Notes on density, mean nearest-neighbour distance and band gap in crystals that contain oxygen

Calculated density, mean nearest-neighbour distance and band gap for 13 crystals that contain oxygen (rev-vdW-DF2, CP2K). Mean atomic mass comes straight from the formula, not from the calculations.

| crystal | density (g/cm³) | mean nearest-neighbour distance (Å) | band gap (eV) | mean atomic mass (u) |
|---|---|---|---|---|
| LiO (P6_3/mmc) | 2.3 | 1.8101 | 2.0 | 11 |
| LiGeBO4 (I-4) | 3.6 | 1.5999 | 4.6 | 22 |
| TiSi2O6 (C2) | 2.6 | 1.6527 | 4.3 | 22 |
| Ca2SiO4 (I4/mmm) | 3.8 | 1.9526 | 4.4 | 25 |
| Sc2O3 (R-3c) | 3.9 | 2.0663 | 4.2 | 28 |
| Zr2SiGeO8 (I-4) | 5.5 | 1.8005 | 3.9 | 34 |
| KNaNb2O6 (P4/mmm) | 4.5 | 2.1642 | 1.5 | 34 |
| Zr3HfO8 (Amm2) | 7.2 | 2.0712 | 4.1 | 48 |
| Cd4SiGeO8 (P2/m) | 6.9 | 2.0029 | 0.6 | 48 |
| ZrWO5 (Pm) | 6.2 | 1.8963 | 0.7 | 51 |
| ZrHfO4 (Pc) | 8.3 | 2.0610 | 3.9 | 56 |
| Hf3TiO8 (Pmmm) | 9.5 | 2.1373 | 1.7 | 59 |
| Ba2CuTeO2 (P4/mmm) | 6.1 | 2.5603 | 0.0 | 83 |

In crystals whose band gap is larger, the mean atomic mass is mostly lower. Against the trend, Sc2O3 has a mean atomic mass of 28 u, higher than the 11 u of LiO, even though its band gap of 4.2 eV is larger than the 2.0 eV of LiO. Of all entries, LiGeBO4 shows the largest band gap (4.6 eV) and Ba2CuTeO2 the smallest (0.0 eV).